Crystals of three elements: effective electron mass and band gap

The effective electron mass and band gap given here for 10 crystals of three elements are computed values. They come from r2SCAN+D3(BJ) calculations carried out with VASP. The atomic positions and cell shapes were taken from a prior r2SCAN relaxation. The mean atomic mass is derived from the formula of each crystal. It is not an output of the calculations.

| crystal | structure | mean atomic mass (u) | electron mass (mₑ) | band gap (eV) |
|---|---|---|---|---|
| Zn5PbSe6 | P3m1 | 83.99 | 0.82 | 0.736 |
| Zn5PbS6 | P3m1 | 60.54 | 0.92 | 0.704 |
| Mg2GeO4 | P-3m1 | 26.46 | 0.40 | 4.275 |
| CaCO3 | Pnma | 20.02 | 1.31 | 5.449 |
| RbBSe3 | P2_1/c | 66.64 | 1.03 | 1.883 |
| AlGa2As3 | Pm | 65.20 | 0.08 | 1.334 |
| Li2HCl | R-3m | 12.58 | 0.48 | 4.678 |
| Ge4Se7S | C2 | 72.95 | 1.15 | 2.057 |
| CsKF2 | P4/mmm | 52.50 | 0.49 | 5.719 |
| LuBO3 | R-3c | 46.76 | 0.47 | 5.716 |

Knowing the effective electron mass of a crystal in this table does not help predict its mean atomic mass.